Table of electron affinity and minimum direct gap for films that contain silicon

The data cover 13 films that contain silicon. Their electron affinity and minimum direct gap were computed in CP2K at the PBE level. Atomic positions and cells were relaxed beforehand with PBEsol.

| crystal | crystal structure | film | electron affinity (eV) | minimum direct gap (eV) |
|---|---|---|---|---|
| ZrSiC2(11-20) | P6_3mc | 8.4 Å | 3.019 | 0.51 |
| Ge2SiN4(010) | P2_1/m | 4.6 Å | 5.461 | 0.54 |
| SiGe2Sn(11-20) | P3m1 | 4.1 Å, H-capped | 2.882 | 2.93 |
| TiSiC2(10-10) | P6_3mc | 14.0 Å | 4.367 | 0.53 |
| SnSiO4(110) | C222_1 | 10.2 Å | 6.106 | 2.70 |
| ZrSiO4(110) | I4_1/amd | 7.0 Å | 3.572 | 4.31 |
| SiGeN2O(100) | P2_1 | 14.4 Å | 3.885 | 3.17 |
| SiC(10-10) | wurtzite | 10.7 Å, H-capped | 2.122 | 3.15 |
| SiO2(001) | P4_32_12 | 7.0 Å | 4.622 | 3.53 |
| Si4H(111) | – | 13 Å, H-capped, H at the surface | 3.669 | 1.74 |
| Si5Ge(010) | Imm2 | 17.4 Å, H-capped | 3.624 | 1.02 |
| SiGe(100) | I-4m2 | 3.9 Å, H-capped | 2.913 | 2.09 |
| SiGeO4(010) | Pc | 14.1 Å | 5.126 | 2.92 |

These data show no clear dependence of the electron affinity on the minimum direct gap. SiGeN2O(100) and SiC(10-10) have nearly the same minimum direct gap, at 3.17 eV and 3.15 eV. Their values of the electron affinity differ clearly, at 3.885 eV and 2.122 eV. The largest value of the electron affinity is 6.106 eV, for SnSiO4(110). The smallest is 2.122 eV, for SiC(10-10).